**Results for point defects in crystals that contain tellurium, gap between filled and empty levels and defect formation energy**

For 15 point defects in crystals that contain tellurium, gap between filled and empty levels and defect formation energy were computed with PBEsol, using VASP, and are collected below.

```json
[
  {"crystal": "Pb4TeSe3", "crystal structure": "Pm-3m", "defect": "Cu interstitial, cell of 33 atoms", "gap between filled and empty levels (eV)": 0.000, "defect formation energy (eV)": 0.8},
  {"crystal": "Sb4Te3Se3", "crystal structure": "C2/m", "defect": "Te-on-Sb antisite (next to 4 Se and 2 Te), cell of 30 atoms", "gap between filled and empty levels (eV)": 0.000, "defect formation energy (eV)": 0.9},
  {"crystal": "SrRuTeO6", "crystal structure": "P312", "defect": "Te interstitial, cell of 28 atoms", "gap between filled and empty levels (eV)": 0.000, "defect formation energy (eV)": 3.4},
  {"crystal": "HgCdTe2", "crystal structure": "P3m1", "defect": "Te-on-Cd antisite, cell of 36 atoms", "gap between filled and empty levels (eV)": 0.075, "defect formation energy (eV)": 2.1},
  {"crystal": "PdPtTe4", "crystal structure": "P2_1/c", "defect": "Pd-on-Pt antisite, cell of 24 atoms", "gap between filled and empty levels (eV)": 0.000, "defect formation energy (eV)": -0.1},
  {"crystal": "CdHgTeS", "crystal structure": "R3m", "defect": "Hg vacancy, cell of 27 atoms", "gap between filled and empty levels (eV)": 0.000, "defect formation energy (eV)": 1.8},
  {"crystal": "MgCu2GeTe4", "crystal structure": "I-4", "defect": "Cu vacancy (site 1 of 2), cell of 31 atoms", "gap between filled and empty levels (eV)": 0.000, "defect formation energy (eV)": 0.4},
  {"crystal": "Ge3TeSeS", "crystal structure": "Cm", "defect": "Ge-on-Te antisite, cell of 24 atoms", "gap between filled and empty levels (eV)": 0.000, "defect formation energy (eV)": 1.4},
  {"crystal": "ZnCdHg2Te4", "crystal structure": "I-4", "defect": "Zn-on-Hg antisite (site 2 of 2), cell of 32 atoms", "gap between filled and empty levels (eV)": 0.078, "defect formation energy (eV)": -0.4},
  {"crystal": "Ga2TeS2", "crystal structure": "I4_1md", "defect": "Ga-on-Te antisite, cell of 30 atoms", "gap between filled and empty levels (eV)": 0.081, "defect formation energy (eV)": 2.2},
  {"crystal": "Cd5Te4Se", "crystal structure": "R3m", "defect": "Te interstitial, cell of 31 atoms", "gap between filled and empty levels (eV)": 0.573, "defect formation energy (eV)": 1.4},
  {"crystal": "PbBi2Te4", "crystal structure": "–", "defect": "Bi vacancy, sheet, cell of 27 atoms", "gap between filled and empty levels (eV)": 0.000, "defect formation energy (eV)": 2.2},
  {"crystal": "Cd6TeSe2S3", "crystal structure": "Cm", "defect": "S-on-Se antisite (site 2 of 2), cell of 36 atoms", "gap between filled and empty levels (eV)": 0.421, "defect formation energy (eV)": -0.1},
  {"crystal": "GeBi2Te4", "crystal structure": "–", "defect": "Ge-on-Bi antisite (site 1 of 2), sheet, cell of 28 atoms", "gap between filled and empty levels (eV)": 0.000, "defect formation energy (eV)": 0.4},
  {"crystal": "Mg4TeSeS2", "crystal structure": "Cmmm", "defect": "S vacancy, cell of 31 atoms", "gap between filled and empty levels (eV)": 0.000, "defect formation energy (eV)": 4.1}
]
```

The highest defect formation energy in the table belongs to the S vacancy in Mg4TeSeS2 (4.1 eV), the lowest defect formation energy to the Zn-on-Hg antisite in ZnCdHg2Te4 (-0.4 eV). No clear relation between defect formation energy and gap between filled and empty levels shows up in this table. The defects are neutral, and their energies are for atoms exchanged with the pure elements.